For 13 crystals that contain tellurium I calculated the minimum direct gap and effective electron mass with LDA, using GPAW, and collected the results in the table below. The crystal structures were relaxed beforehand with PBE+D3(BJ), not with the method used for these values.

\begin{tabular}{lrrr}
\hline
crystal & structure & minimum direct gap (eV) & electron mass (mₑ) \\
\hline
Sc2Sb2Te3S3 & Cm & 0.84 & 2.863 \\
MoTeSe & R3m & 1.28 & 0.490 \\
MoTeSe & P6\_3mc & 1.28 & 0.488 \\
W4Te3Se5 & P3m1 & 0.97 & 0.471 \\
W2TeS3 & P3m1 & 1.09 & 0.426 \\
WTeSe & P6\_3mc & 1.37 & 0.419 \\
ScBiSb2Te6 & Pm & 0.55 & 0.387 \\
ZnSnTeSe & R3m & 0.71 & 0.318 \\
BiSb3Te3S3 & Cm & 0.40 & 0.210 \\
Sb2Te3 & Pnma & 0.37 & 0.198 \\
Y2Bi2Te3Se3 & Cm & 0.88 & 0.194 \\
Ga5InTe6 & Cm & 0.59 & 0.122 \\
Ga2TeSe & Cm & 0.35 & 0.081 \\
\hline
\end{tabular}

If you sort by effective electron mass, Sc2Sb2Te3S3 comes out on top with 2.863 mₑ and Ga2TeSe at the bottom with 0.081 mₑ. Minimum direct gap and effective electron mass broadly move in the same direction in this set: a larger minimum direct gap tends to come with a larger effective electron mass. For WTeSe and Sc2Sb2Te3S3, the minimum direct gap is 1.37 eV and 0.84 eV, and the effective electron mass is 0.419 mₑ and 2.863 mₑ. Here the crystal with the larger minimum direct gap has the smaller effective electron mass, against the tendency. The 3 crystals that contain sulfur have a mean effective electron mass of 1.166 mₑ, and the rest have a mean of 0.317 mₑ.